Band gaps computed for crystals of space group P4mm that contain oxygen

For 9 crystals of space group P4mm that contain oxygen, the table reports band gaps as obtained from calculations with LDA. These calculations were carried out in GPAW. All calculations start from structures that had been relaxed with PBE+D3(BJ). Mean atomic masses are fixed by the composition. They do not depend on the calculations.

| crystal | band gap (eV) | mean atomic mass (u) |
|---|---|---|
| CuSnO2 | 0.0 | 53.6 |
| InAuO2 | 0.0 | 85.9 |
| KYTiTaO6 | 0.0 | 45.3 |
| CdCu2Sn3O6 | 0.0 | 57.6 |
| CdSn5O6 | 0.2 | 66.8 |
| MgPbO2 | 1.6 | 65.9 |
| LuScI2O2 | 2.0 | 84.3 |
| LuScBr2O2 | 3.3 | 68.6 |
| LuScCl2O2 | 3.8 | 53.8 |

- Moving one element down its group gives the series LuScCl2O2 3.8 eV, LuScBr2O2 3.3 eV, LuScI2O2 2.0 eV. The band gap goes down with each step.
- The band gap varies without a clear dependence on the mean atomic mass.
- Averaged over the 3 crystals that contain lutetium, the band gap is 3.0 eV. For the rest of the table the mean is 0.3 eV.